# Point defects in crystals that contain carbon: maximum gap near the Fermi level and change in volume per atom

Calculated quantities: maximum gap near the Fermi level and change in volume per atom. Set: 9 point defects in crystals that contain carbon. Method: PBE. Program: VASP.

| crystal | crystal structure | defect | max. gap near the Fermi level (eV) | change in volume (%) |
|---|---|---|---|---|
| GeC7 | P-43m | B-doped, cell of 64 atoms | 2.506 | -2.394 |
| Al6C3N2 | R-3m | 11.1% O | 1.715 | -1.392 |
| LiC | Immm | N-doped, −1.5% biaxial strain in the (100) plane, cell of 32 atoms | 2.968 | -1.173 |
| SiC | P6_3mc | 6.25% N, −1.5% biaxial strain in the (0001) plane | 1.720 | -0.282 |
| HfSiC2 | Cm | 10% Sc | 0.764 | -0.195 |
| Si5SnC6 | P3m1 | 5% Ga | 0.751 | 0.678 |
| Si3SnC4 | P-43m | B-doped, cell of 32 atoms | 1.103 | 1.230 |
| Si3GeC4 | P-43m | In-doped, cell of 32 atoms | 1.646 | 2.141 |
| NaYC2O6 | C2 | Ga-doped, cell of 30 atoms | 3.956 | 5.509 |

The largest value of change in volume per atom is found for Ga-doped NaYC2O6, the smallest for B-doped GeC7. The two values are 5.509 % and -2.394 %. Maximum gap near the Fermi level and change in volume per atom do not follow each other in any evident way here.